Below are 15 point defects in crystals that contain copper with their density of states near the Fermi level, change in volume per atom and distance to the site's neighbours. The values were calculated with PBEsol, using the unnamed code.

```
crystal        crystal structure                      defect  DOS within 0.4 eV of the Fermi level (states/eV per atom)  change in volume (%)  mean distance to neighbours (Å)
Cu                           fcc                    6.25% Be                                                       0.30                 -1.47                             2.48
CuAg5Sn2                      Pm                    12.5% Cd                                                       0.28                 -0.76                             2.90
Al2Cu                     I4/mcm                      25% Sb                                                       0.32                 10.37                             3.02
AlCu                        C2/m  Ni-doped, cell of 30 atoms                                                       0.21                 -0.54                             2.55
La2Al7Cu                    P4mm  Fe-doped, cell of 40 atoms                                                       0.39                 -0.04                             2.37
CuAu2Sn3                    R-3c                    12.5% In                                                       0.36                  2.19                             2.89
CuAg2Pd3Sn2                 Pmm2                    12.5% As                                                       0.39                 -0.60                             2.81
Co4Cu3                      P3m1                    5.56% Ni                                                       0.83                 -0.18                             2.49
CdCu2SnTe2Se2               Fmm2  Cl-doped, cell of 32 atoms                                                       0.31                 -1.40                             2.64
Ca2Al7Cu                    Cmm2  Zn-doped, cell of 30 atoms                                                       0.27                 -0.73                             2.58
Cu3SbSe4                   I-42m  Hf-doped, cell of 32 atoms                                                       0.42                 -0.66                             2.53
SrCu2O3                     Cmmm                     16.7% F                                                       0.32                  2.20                             2.10
CuAg2Sn                     Pmm2                    12.5% Au                                                       0.26                  1.08                             2.93
NiCuPdSn                    Pmmm                    12.5% Ag                                                       0.45                  0.63                             2.73
Cu3Pd                 Cu3Au type                    8.33% Au                                                       0.38                  3.13                             2.65
```

The density of states near the Fermi level does not follow the change in volume per atom in any clear way in this set.